# Crystals that contain oxygen: shear modulus, Poisson's ratio, transverse speed of sound and maximum zone-centre phonon frequency without LO shift

Calculated shear modulus, Poisson's ratio, transverse speed of sound and maximum zone-centre phonon frequency without LO shift are given for 10 crystals that contain oxygen. The calculations used MACE-MPA-0 and were run in MACE.

| crystal | structure | shear modulus (GPa) | Poisson's ratio | transverse speed of sound (km/s) | max. phonon at Γ, no LO shift (cm⁻¹) |
|---|---|---|---|---|---|
| Mg2ZrTiO6 | R3 | 75 | 0.28 | 4.26 | 666.48 |
| RbKSb2O6 | P4/mmm | 95 | 0.20 | 4.06 | 687.28 |
| Ba2ZrSnO6 | Fm-3m | 84 | 0.25 | 3.61 | 715.87 |
| Y2GaInO6 | P-6m2 | 63 | 0.32 | 3.37 | 688.66 |
| AlCoBi2O6 | P4/mmm | 85 | 0.25 | 3.08 | 609.33 |
| AlCuO2 | P3m1 | 36 | 0.33 | 2.86 | 785.63 |
| MnSbO3 | R3m | 33 | 0.32 | 2.43 | 563.77 |
| ZnCu2SnO4 | P-3m1 | 30 | 0.38 | 2.32 | 658.25 |
| KSn2BiO6 | C2/m | 28 | 0.34 | 2.30 | 694.11 |
| LuBiO3 | P3m1 | 21 | 0.43 | 1.44 | 454.53 |

In general, the shear modulus is higher where the transverse speed of sound is higher. The relation is a tendency, not a rule. The tendency does not hold for Mg2ZrTiO6 compared with AlCoBi2O6. With a higher transverse speed of sound (4.26 km/s, against 3.08 km/s for AlCoBi2O6), Mg2ZrTiO6 has a lower shear modulus, 75 GPa against 85 GPa. Of the crystals listed, Mg2ZrTiO6 has the highest transverse speed of sound, at 4.26 km/s, and LuBiO3 the lowest, at 1.44 km/s.

It is not shown here that all of these crystals are obtainable. Several may exist only on paper.